For 8 crystals of space group P-6m2 that contain nitrogen, the minimum optical phonon frequency, shear modulus, lattice parameter a and density of states near the Fermi level were computed with r2SCAN using the unnamed code, and the results are collected in the following table.

```
crystal,min. optical phonon at Γ (cm⁻¹),shear modulus (GPa),a (Å),DOS within 0.2 eV of the Fermi level (states/eV per atom)
ZrMo3N4,97.8,145.09,2.9126,0.4
ZrHfNb2N4,85.1,168.61,3.0504,0.4
Zr2HfNbN4,102.2,161.67,3.1160,0.4
ZrHf3N4,92.3,170.06,3.1539,0.2
HfNbV2N4,89.4,185.64,2.9134,0.2
HfNb2VN4,105.8,186.59,2.9658,0.2
HfNb3N4,94.1,196.57,3.0045,0.2
HfTaNb2N4,83.0,200.62,2.9989,0.2
```

The lowest shear modulus was calculated for ZrMo3N4, 145.09 GPa, whereas HfTaNb2N4 reaches the highest shear modulus in the set, 200.62 GPa. In general, the shear modulus is lower where the density of states near the Fermi level is higher. For the subset of 4 crystals that contain zirconium, the average shear modulus amounts to 161.36 GPa, whereas the other crystals average 192.35 GPa.